Table: bulk modulus, mean nearest-neighbour distance and longitudinal speed of sound, crystals that contain gold

Below are 10 crystals that contain gold with their bulk modulus, mean nearest-neighbour distance and longitudinal speed of sound. All values were calculated in MACE 0.3.16 at the MACE-MPA-0 level.

```
crystal      structure  bulk modulus (GPa)  mean nearest-neighbour distance (Å)  longitudinal speed of sound (km/s)
Cs2AlAuI6       P4/mmm                18.5                                3.092                               2.434
CsRb5Au2Ge8       Pmm2                17.7                                2.941                               2.531
CuAuSnBi          P3m1                69.0                                2.734                               2.939
Au3Pd5Sn8           Pm                83.7                                2.772                               3.390
AuPt            P4/mmm               175.1                                2.859                               3.419
In2Ni3Au          I4mm                94.2                                2.559                               3.428
NiCuAuSn        Pmn2_1               121.3                                2.685                               3.674
NbAu            P4/nmm               140.0                                2.870                               3.767
CdAu2Ru2Ge       P-6m2               155.9                                2.664                               3.888
LaYAu2O4         P-3m1               104.6                                2.115                               4.267
```

The highest bulk modulus in the table is that of AuPt (175.1 GPa), the lowest that of CsRb5Au2Ge8 (17.7 GPa). On the whole, crystals with a higher bulk modulus also have a higher longitudinal speed of sound, though not without exception. Against the trend, AuPt has a longitudinal speed of sound of 3.419 km/s, lower than the 4.267 km/s of LaYAu2O4, even though its bulk modulus of 175.1 GPa is higher than the 104.6 GPa of LaYAu2O4.